We calculate the band gap and effective hole mass of 6 crystals of four elements. We use PBE and run the calculations in FLEUR MaX-R8.1. The table below shows the results. We take the structures as relaxed with rev-vdW-DF2. The formula fixes the mean atomic mass. The calculations do not produce it.

| crystal | structure | band gap (eV) | hole mass (mₑ) | mean atomic mass (u) |
|---|---|---|---|---|
| ScGe2SbS5 | P3m1 | 0.8 | 1.256 | 52.5 |
| ScGe2SbSe5 | P3m1 | 0.6 | 0.754 | 78.5 |
| Ge4TeSeS2 | Pm | 0.7 | 0.694 | 70.2 |
| WMoTe2Se2 | P-6m2 | 0.4 | 0.634 | 115.5 |
| GeBi3SbS7 | P3m1 | 0.6 | 0.435 | 87.1 |
| GeBi3SbTe7 | P3m1 | 0.3 | 0.069 | 142.9 |

GeBi3SbTe7 shows the smallest band gap, 0.3 eV. ScGe2SbS5 shows the largest, 0.8 eV. The band gap and the mean atomic mass tend to move in opposite directions. A larger band gap usually goes with a lower mean atomic mass. The 3 crystals that contain sulfur have a mean band gap of 0.7 eV. The others have a mean of 0.4 eV.